The following table holds calculated values. It gives the formation energy and volume per atom for 8 crystals of space group Fm-3m that contain phosphorus. The calculations used PBE in VASP 6.6.1. Unlike the other columns, the mean atomic mass does not come from the calculations. It is read off the formula.

```
crystal      formation energy (eV/atom)  mean atomic mass (u)  volume per atom (Å³)
Sr6BiPN2                          -0.82                  79.4                  27.7
Tb6Mn23P                           0.00                  74.9                  15.6
In2Fe21P6                         -0.22                  54.8                  12.3
In2Ni21P6                         -0.41                  56.8                  11.8
HfMn2Ni20P6                       -0.45                  56.8                  11.7
Mn3Ni20P6                         -0.39                  52.6                  11.6
Mn3Co20P6                         -0.29                  52.7                  11.4
Ga8PN7                             0.19                  42.9                  10.8
```

Among these crystals, the volume per atom is largest for Sr6BiPN2 (27.7 Å³). It is smallest for Ga8PN7 (10.8 Å³). As a rule, a larger volume per atom goes with a higher mean atomic mass in this table. In2Fe21P6 and HfMn2Ni20P6 form an exception. In2Fe21P6 has the larger volume per atom of the two, with 12.3 Å³ against 11.7 Å³. Its mean atomic mass, however, is lower, with 54.8 u against 56.8 u.